Table 1 gives calculated values of shortest interatomic distances for 8 crystals that contain tellurium. The calculations used LDA and were run in the unnamed plane-wave code. The mean atomic mass is not a calculated result. It follows directly from the chemical formula.

| crystal | structure | shortest distance (Å) | mean atomic mass (u) |
|---|---|---|---|
| BeTe | zinc blende | 2.40 | 68.31 |
| AgInTe2 | chalcopyrite | 2.71 | 119.47 |
| MgTe | wurtzite | 2.76 | 75.95 |
| MgTe | zinc blende | 2.76 | 75.95 |
| CdTe | zinc blende | 2.77 | 120.00 |
| HgTe | zinc blende | 2.79 | 164.09 |
| SnTe | rock salt | 3.12 | 123.16 |
| PbTe | rock salt | 3.19 | 167.40 |

Across the table, the shortest interatomic distance is largest for PbTe and smallest for BeTe. The two values are 3.19 Å and 2.40 Å. Crystals with a larger shortest interatomic distance tend to have a higher mean atomic mass.

A counterexample is found in MgTe (wurtzite) and AgInTe2. With 2.76 Å against 2.71 Å, MgTe (wurtzite) has the larger shortest interatomic distance. With 75.95 u against 119.47 u, its mean atomic mass is still lower than that of AgInTe2. A mean shortest interatomic distance of 2.68 Å is found for the 4 crystals that have the zinc-blende structure. The other crystals give a mean of 2.94 Å. With 2.77 Å and 2.79 Å, the shortest interatomic distances of CdTe and HgTe are close. Their mean atomic masses of 120.00 u and 164.09 u are not.